Films that contain oxygen: minimum direct gap, surface energy, mean nearest-neighbour distance and electron affinity

Here we collect the minimum direct gap, surface energy, mean nearest-neighbour distance and electron affinity of 8 films that contain oxygen. Every value was calculated with PBE, using the unnamed plane-wave code.

```
crystal         crystal structure    film  minimum direct gap (eV)  surface energy (J/m²)  mean nearest-neighbour distance (Å)  electron affinity (eV)
Cs2O(11-20)                  R-3m   4.3 Å                     0.75                  0.079                                2.657                   1.346
MoPbO4(001)                I4_1/a   6.2 Å                     3.25                  0.184                                1.899                   4.079
NaLaSeO(11-20)                R3m   8.0 Å                     2.35                  0.360                                2.375                   2.286
Mg3Zn2O5(010)                Immm   4.3 Å                     2.27                  0.753                                2.125                   2.942
SrTiO3(100)                I4/mcm  11.1 Å                     2.56                  0.868                                1.999                   3.629
TaInO4(001)                  P2/c   5.2 Å                     2.65                  1.105                                1.916                   4.281
MgSnO3(11-20)                 R-3   8.0 Å                     1.34                  1.400                                2.023                   5.407
Al2O3(100)                   Pbcn   3.5 Å                     3.05                  1.431                                1.829                   3.107
```

If you sort the crystals by minimum direct gap, the mean nearest-neighbour distance generally falls as you go, if not at every single step. NaLaSeO(11-20) goes against this: its minimum direct gap is larger than that of MgSnO3(11-20) (2.35 eV against 1.34 eV), yet its mean nearest-neighbour distance is larger (2.375 Å against 2.023 Å). No crystal here goes above the minimum direct gap of MoPbO4(001), which is 3.25 eV, or below that of Cs2O(11-20), which is 0.75 eV.